### Results for crystals that contain selenium: minimum direct gaps

Below are the calculated minimum direct gaps of 11 crystals that contain selenium. The calculations used PBEsol as implemented in VASP 6.6.1. The geometries of the crystals come from an earlier relaxation with PBE. The mean atomic mass is not a result of the calculations, but follows directly from the chemical formula.

```json
[
  {"crystal": "Pb6SeS5 (P-3m1)", "minimum direct gap (eV)": 0.366, "mean atomic mass (u)": 123.5},
  {"crystal": "GaInTeSe (C2)", "minimum direct gap (eV)": 0.381, "mean atomic mass (u)": 97.8},
  {"crystal": "PtSnSe2S2 (Imm2)", "minimum direct gap (eV)": 0.612, "mean atomic mass (u)": 89.3},
  {"crystal": "PtSnSe (P2_13)", "minimum direct gap (eV)": 0.701, "mean atomic mass (u)": 130.9},
  {"crystal": "CuAsSe2 (R3m)", "minimum direct gap (eV)": 0.719, "mean atomic mass (u)": 74.1},
  {"crystal": "ZrHfSe4 (Pc)", "minimum direct gap (eV)": 0.891, "mean atomic mass (u)": 97.6},
  {"crystal": "AlAgSe2 (I-42d)", "minimum direct gap (eV)": 0.998, "mean atomic mass (u)": 73.2},
  {"crystal": "RuSe2 (Pnnm)", "minimum direct gap (eV)": 1.059, "mean atomic mass (u)": 86.3},
  {"crystal": "Al2CdSe4 (spinel)", "minimum direct gap (eV)": 1.224, "mean atomic mass (u)": 68.9},
  {"crystal": "K2Na2GeSe4 (Fddd)", "minimum direct gap (eV)": 1.399, "mean atomic mass (u)": 57.0},
  {"crystal": "Mg3SeS2 (P3m1)", "minimum direct gap (eV)": 2.488, "mean atomic mass (u)": 36.0}
]
```

Among these crystals, Mg3SeS2 has the largest minimum direct gap, 2.488 eV, and Pb6SeS5 has the smallest, 0.366 eV. As a rule, though not without exceptions, the minimum direct gap is smaller for crystals whose mean atomic mass is higher. A departure from this pattern is seen for PtSnSe and GaInTeSe. Their mean atomic masses are 130.9 u and 97.8 u, so PtSnSe has the higher mean atomic mass, but the minimum direct gaps are 0.701 eV and 0.381 eV, so the minimum direct gap of PtSnSe is larger.